Mean nearest-neighbour distance and work function of films with (010) faces

We calculated the mean nearest-neighbour distance and work function of 6 films with (010) faces with AM05 in SIESTA. The results are collected in the table below.

| crystal | crystal structure | film | mean nearest-neighbour distance (Å) | work function (eV) |
|---|---|---|---|---|
| Si3Sn2C(010) | Imm2 | 11.8 Å | 2.2437 | 4.22 |
| VNi2(010) | – | 7 Å, V at the surface | 2.4282 | 3.99 |
| TiMoSi2(010) | – | 8 Å, Mo at the surface | 2.6405 | 3.96 |
| TiSi(010) | – | 8 Å, Ti at the surface | 2.6409 | 3.26 |
| VNi4Mo(010) | – | 7 Å, Mo at the surface | 2.4648 | 4.16 |
| VCrNi4(010) | – | 7 Å, Cr at the surface | 2.4075 | 4.14 |

Crystals with a larger mean nearest-neighbour distance mostly have a smaller work function. This is a tendency, not a strict rule. VNi4Mo(010) and VNi2(010) do not follow this tendency. VNi4Mo(010) has the larger mean nearest-neighbour distance (2.4648 Å against 2.4282 Å), but its work function is larger (4.16 eV against 3.99 eV). Of all crystals in the table, TiSi(010) has the largest mean nearest-neighbour distance and Si3Sn2C(010) the smallest.